Crystals of space group R3m that contain phosphorus: band gap and effective hole mass

The table below lists the band gap and effective hole mass of 6 crystals of space group R3m that contain phosphorus, calculated with PBE in VASP. Mean atomic masses are listed for reference. They follow from the formulas rather than from the calculations.

| crystal | band gap (eV) | mean atomic mass (u) | hole mass (mₑ) |
|---|---|---|---|
| B4P3N | 0.92 | 18.8 | 0.32 |
| Al2GaIn2P5 | 0.98 | 50.8 | 0.24 |
| AlGa6P7 | 1.60 | 47.3 | 0.22 |
| Ga5In2P7 | 0.79 | 56.8 | 0.21 |
| Al3Ga4As4P3 | 0.95 | 53.7 | 0.18 |
| GaIn4P5 | 0.37 | 68.4 | 0.11 |

The band gap ranges from 0.37 eV for GaIn4P5 to 1.60 eV for AlGa6P7. As a rule, though with exceptions, a crystal whose mean atomic mass is higher has a smaller band gap.

Compare Al2GaIn2P5 with B4P3N. The former has the higher mean atomic mass, 50.8 u against 18.8 u, but its band gap is larger, 0.98 eV against 0.92 eV. Averaged over the 3 crystals that contain aluminium, the band gap is 1.18 eV, against 0.69 eV for the rest.